This section reports gap between filled and empty levels and maximum atomic spin moment of 6 point defects in crystals that contain indium, computed with AM05 in VASP 6.6.1. The crystal structures had been relaxed with PBE before these calculations.

```
crystal    crystal structure                                      defect  gap between filled and empty levels (eV)  max. spin moment of an atom (μB)
ScInO3                   R32                Sc vacancy, cell of 39 atoms                                      0.00                             0.380
InCuO2                  R-3m                In vacancy, cell of 27 atoms                                      0.00                             0.258
ScAl2InN4                 Pm                  Ge-doped, cell of 32 atoms                                      0.02                             0.257
AlIn3P3N                Amm2  In vacancy (next to 1 N), cell of 31 atoms                                      0.04                             0.328
GaIn3O6                   R3  In vacancy (site 2 of 3), cell of 39 atoms                                      0.05                             0.425
Ga2InN3               P6_3mc                  Fe-doped, cell of 36 atoms                                      0.34                             3.738
```

Of the crystals listed, Fe-doped Ga2InN3 has the largest maximum atomic spin moment, at 3.738 μB, and Ge-doped ScAl2InN4 the smallest, at 0.257 μB. The maximum atomic spin moment and the gap between filled and empty levels broadly rise together: a larger maximum atomic spin moment usually comes with a larger gap between filled and empty levels. The Sc vacancy in ScInO3 and Ge-doped ScAl2InN4 do not follow this tendency. The Sc vacancy in ScInO3 has the larger maximum atomic spin moment (0.380 μB against 0.257 μB), but its gap between filled and empty levels (0.00 eV) is smaller than that of Ge-doped ScAl2InN4 (0.02 eV).